Change in volume per atom and distance to the site's neighbours of chlorine-doped crystals that contain sulfur

Below are the change in volume per atom and distance to the site's neighbours of 13 chlorine-doped crystals that contain sulfur, all calculated in SevenNet 0.13.0 at the SevenNet-0+D3(BJ) level.

| crystal | crystal structure | defect | change in volume (%) | mean distance to neighbours (Å) |
|---|---|---|---|---|
| ZrHfS4 | P-3m1 | Cl-doped, cell of 36 atoms | -0.336 | 2.64 |
| Mo2Se3S | P3m1 | Cl-doped, cell of 24 atoms | 0.981 | 2.52 |
| W3MoSe3S5 | P3m1 | Cl-doped, cell of 36 atoms | -0.071 | 2.52 |
| ZrHf2Se3S3 | P3m1 | Cl-doped, cell of 36 atoms | 0.077 | 2.63 |
| FeS2 | Pnnm | Cl-doped, cell of 24 atoms | 0.404 | 2.30 |
| Cd8Se3S5 | P3m1 | Cl-doped, cell of 48 atoms | 0.577 | 2.78 |
| TiSnSe2S2 | P3m1 | Cl-doped, cell of 24 atoms | 1.917 | 2.73 |
| Na4SeSO8 | F222 | Cl-doped, cell of 28 atoms | 6.467 | 2.58 |
| WMo3SeS7 | P3m1 | Cl-doped, cell of 48 atoms | 0.326 | 2.53 |
| MoS2 | P6_3/mmc | Cl-doped, cell of 24 atoms | 0.668 | 2.51 |
| Sb4Se3S3 | Pm | Cl-doped, cell of 40 atoms | 0.606 | 2.84 |
| Ga4SeS3 | P3m1 | Cl-doped, cell of 32 atoms | 0.198 | 2.51 |
| Zn2SeS | P3m1 | Cl-doped, cell of 32 atoms | -0.140 | 2.55 |

No clear link between distance to the site's neighbours and change in volume per atom appears in these values. Cl-doped Sb4Se3S3 has the largest distance to the site's neighbours in the table, 2.84 Å, and Cl-doped FeS2 the smallest, 2.30 Å. Averaged over the 10 crystals that contain selenium, the distance to the site's neighbours is 2.62 Å, against 2.48 Å for the remainder.